The table lists the static permittivity and refractive index of 12 crystals that contain strontium, calculated with r2SCAN+D4 in the unnamed code. The mean atomic mass follows from the formula of each crystal and therefore does not depend on the calculations.

```json
[
  {"crystal": "SrBi2O6 (P-31m)", "static relative permittivity": 10.7, "long-wavelength refractive index": 2.0, "mean atomic mass (u)": 66.8},
  {"crystal": "SrBiIO2 (Cmcm)", "static relative permittivity": 12.4, "long-wavelength refractive index": 2.1, "mean atomic mass (u)": 91.1},
  {"crystal": "BaSrCu2S2F2 (P4mm)", "static relative permittivity": 12.5, "long-wavelength refractive index": 2.2, "mean atomic mass (u)": 56.8},
  {"crystal": "SrCu2O2 (I4_1/amd)", "static relative permittivity": 13.3, "long-wavelength refractive index": 2.4, "mean atomic mass (u)": 49.3},
  {"crystal": "SrMg2O3 (Immm)", "static relative permittivity": 13.9, "long-wavelength refractive index": 1.8, "mean atomic mass (u)": 30.7},
  {"crystal": "SrO (rock salt)", "static relative permittivity": 16.7, "long-wavelength refractive index": 1.9, "mean atomic mass (u)": 51.8},
  {"crystal": "BaSrO4 (Cmmm)", "static relative permittivity": 17.7, "long-wavelength refractive index": 1.8, "mean atomic mass (u)": 48.2},
  {"crystal": "SrCa3O4 (Pm-3m)", "static relative permittivity": 17.9, "long-wavelength refractive index": 1.9, "mean atomic mass (u)": 34.0},
  {"crystal": "SrSiO3 (cubic perovskite)", "static relative permittivity": 19.6, "long-wavelength refractive index": 1.9, "mean atomic mass (u)": 32.7},
  {"crystal": "SrZn2O3 (Immm)", "static relative permittivity": 20.7, "long-wavelength refractive index": 2.0, "mean atomic mass (u)": 44.4},
  {"crystal": "SrCaO2 (P4/mmm)", "static relative permittivity": 23.9, "long-wavelength refractive index": 1.9, "mean atomic mass (u)": 39.9},
  {"crystal": "Sr3CaO4 (Pm-3m)", "static relative permittivity": 36.3, "long-wavelength refractive index": 1.9, "mean atomic mass (u)": 45.9}
]
```

- The static permittivity ranges from 10.7 for SrBi2O6 to 36.3 for Sr3CaO4.
- Sorted by static permittivity, the crystals fall roughly into the reverse order by mean atomic mass. A higher static permittivity usually comes with a lower mean atomic mass.
- Sr3CaO4 and SrMg2O3 run against this tendency. Although the static permittivity of Sr3CaO4 is higher, 36.3 as against 13.9, its mean atomic mass (45.9 u) is higher than that of SrMg2O3 (30.7 u).
- SrBiIO2 and BaSrCu2S2F2 have nearly the same static permittivity (12.4 and 12.5) but clearly different mean atomic masses (91.1 u and 56.8 u).
- Averaged over the 3 crystals that contain calcium, the static permittivity is 26.0, compared with 15.3 for the rest.